Listed below are 6 crystals of three elements with their density of states near the Fermi level, formation energy and band gap, as obtained from r2SCAN+rVV10 calculations in VASP. The mean atomic mass derives from the composition alone and was not part of the calculations.

| crystal | structure | DOS within 0.2 eV of the Fermi level (states/eV per atom) | formation energy (eV/atom) | mean atomic mass (u) | band gap (eV) |
|---|---|---|---|---|---|
| ScB3N4 | Imm2 | 0.08 | -0.6388 | 16.7 | 0.0 |
| TlGeTe3 | P-31m | 0.37 | -0.0789 | 132.0 | 0.0 |
| SiGeC | P-3m1 | 0.16 | 0.1448 | 37.6 | 0.0 |
| FeCoNi2 | Heusler | 0.83 | 0.0706 | 58.0 | 0.0 |
| SiGeSn2 | R3m | 0.15 | 0.1963 | 84.5 | 0.0 |
| NiIrRu2 | P-6m2 | 0.98 | 0.0956 | 113.3 | 0.0 |

In this set, the formation energy shows no clear dependence on the mean atomic mass. Across the table, the formation energy ranges from -0.6388 eV/atom for ScB3N4 to 0.1963 eV/atom for SiGeSn2.